The minimum optical phonon frequency, bulk modulus, Young's modulus and density shown here for 10 crystals that contain nitrogen come from PET-MAD-S 1.6+D3(BJ) calculations run in UPET 0.3.1.

| crystal | structure | min. optical phonon at Γ (cm⁻¹) | bulk modulus (GPa) | Young's modulus (GPa) | density (g/cm³) |
|---|---|---|---|---|---|
| ScGaInN3 | P3m1 | 109.9 | 224 | 284.29 | 6.88 |
| ZnSiN2 | P3m1 | 179.4 | 191 | 268.04 | 4.89 |
| Lu2ScInN4 | I-4m2 | 137.1 | 182 | 332.93 | 9.45 |
| YSc2InN4 | P2/m | 128.1 | 180 | 305.49 | 5.87 |
| YSc2N3 | P-3m1 | 152.4 | 176 | 349.74 | 5.00 |
| Y6AlInN8 | C2/m | −111.7 | 164 | 248.95 | 6.08 |
| Sc2In2N3F3 | C2 | 113.2 | 119 | 135.31 | 5.16 |
| Zr3Si3N8 | P-6 | −225.0 | 112 | 102.23 | 4.18 |
| Zn2NCl | P3m1 | 79.1 | 59 | 82.33 | 4.63 |
| CuC2N3 | Cmcm | 22.9 | 16 | 16.72 | 2.72 |

In most cases, the crystals with a higher minimum optical phonon frequency also show a higher Young's modulus. Compare ZnSiN2 with Lu2ScInN4. Although the minimum optical phonon frequency of ZnSiN2 is higher (179.4 cm⁻¹ against 137.1 cm⁻¹), its Young's modulus is lower, at 268.04 GPa against 332.93 GPa.

Where you see a negative value in the phonon table, read it as an imaginary frequency. Any such mode tells us this form of the structure is not stable.